The table below lists the band gaps of 10 crystals that contain hafnium, as calculated with r2SCAN in VASP. Unlike the other columns, the mean atomic mass is obtained directly from the composition.

| crystal | structure | mean atomic mass (u) | band gap (eV) |
|---|---|---|---|
| HfO2 | P4_2/nmc | 70.16 | 5.2 |
| HfO2 | Pca2_1 | 70.16 | 5.0 |
| HfO2 | P2_12_12 | 70.16 | 4.3 |
| HfO2 | Cm | 70.16 | 2.6 |
| HfS2 | CdI2 type | 80.87 | 1.4 |
| HfSi | zinc blende | 103.29 | 0.3 |
| HfSn3 | Cu3Au type | 133.66 | 0.0 |
| HfPd2 | I4/mmm | 130.44 | 0.0 |
| HfSi | Pnma | 103.29 | 0.0 |
| Hf2Si | I4/mcm | 128.35 | 0.0 |

The mean band gap is 4.3 eV among the 4 crystals that contain oxygen and 0.3 eV among those that do not. In general, the band gap is smaller where the mean atomic mass is higher.